# Overview of the calculated band gap, density and mean nearest-neighbour distance of crystals that contain indium

Calculations with PBE, carried out in Quantum ESPRESSO, provided the band gap, density and mean nearest-neighbour distance of the 11 crystals that contain indium given in the table.

| crystal | band gap (eV) | density (g/cm³) | mean nearest-neighbour distance (Å) |
|---|---|---|---|
| Al2GaInP4 (P-42m) | 1.44 | 3.4 | 2.415 |
| Al2In5As3P4 (R3m) | 0.24 | 4.5 | 2.538 |
| AlGaIn2Se6 (P-6m2) | 0.00 | 5.2 | 2.605 |
| In4Sb3As (Amm2) | 0.00 | 5.4 | 2.779 |
| AlGaInN3 (Cc) | 1.59 | 5.6 | 1.961 |
| GaIn3As2N2 (Cmm2) | 0.00 | 5.9 | 2.236 |
| Y2ScInN4 (I4/mmm) | 0.50 | 6.0 | 2.330 |
| ScIn2N3 (P-3m1) | 1.04 | 7.0 | 2.305 |
| InCu (P-3m1) | 0.00 | 7.7 | 2.611 |
| InBiO3 (R32) | 1.78 | 8.2 | 2.248 |
| In3W (Fm-3m) | 0.00 | 10.1 | 3.045 |

When the crystals are divided according to whether they contain arsenic, the mean band gap is 0.08 eV for the 3 that do and 0.79 eV for those that do not. Where the band gap is larger, the mean nearest-neighbour distance is mostly smaller. One deviation from the trend is found when Al2GaInP4 is compared with GaIn3As2N2: with a larger band gap (1.44 eV against 0.00 eV), Al2GaInP4 nevertheless has a mean nearest-neighbour distance that is larger (2.415 Å against 2.236 Å).